**Crystals of two elements: mean nearest-neighbour distance, formation energy and density of states near the Fermi level**

Using LDA in GPAW, the mean nearest-neighbour distance, formation energy and density of states near the Fermi level were calculated for 17 crystals of two elements, and these values make up the table below.

| crystal | mean nearest-neighbour distance (Å) | formation energy (eV/atom) | DOS within 0.2 eV of the Fermi level (states/eV per atom) |
|---|---|---|---|
| LiO (rock salt) | 1.9853 | -1.1144 | 1.2 |
| RhPb (CsCl type) | 2.8547 | 0.0890 | 1.1 |
| Co3Au (Cu3Au type) | 2.5593 | 0.2022 | 1.1 |
| TiCu (P4/mmm) | 2.6137 | -0.0753 | 1.0 |
| Hf4Nb (P-3m1) | 2.9497 | 0.0982 | 0.9 |
| LaTl3 (Cu3Au type) | 3.3442 | -0.4460 | 0.5 |
| CuS (rock salt) | 2.3828 | -0.2416 | 0.5 |
| PtGe (NiAs type) | 2.5609 | -0.4619 | 0.4 |
| AuSn4 (Ccce) | 2.8332 | -0.1263 | 0.4 |
| Al5Co2 (C2/m) | 2.4505 | -0.3799 | 0.4 |
| Hf2Ge (I4/mcm) | 2.7222 | -0.7260 | 0.4 |
| ScAl2 (P6/mmm) | 2.6873 | -0.4955 | 0.4 |
| InAs (NiAs type) | 2.8125 | -0.0237 | 0.4 |
| AlCu3 (I4/mmm) | 2.5209 | -0.2094 | 0.3 |
| Cu3Ag (Cmmm) | 2.5860 | 0.0955 | 0.3 |
| TiRu (CsCl type) | 2.6158 | -0.7458 | 0.3 |
| GaSb (R-3m) | 2.5323 | -0.0612 | 0.0 |

There is no clear link between the mean nearest-neighbour distance and the formation energy in the data collected here. Of all the crystals in the table, LaTl3 has the largest mean nearest-neighbour distance at 3.3442 Å, while LiO has the smallest mean nearest-neighbour distance at 1.9853 Å.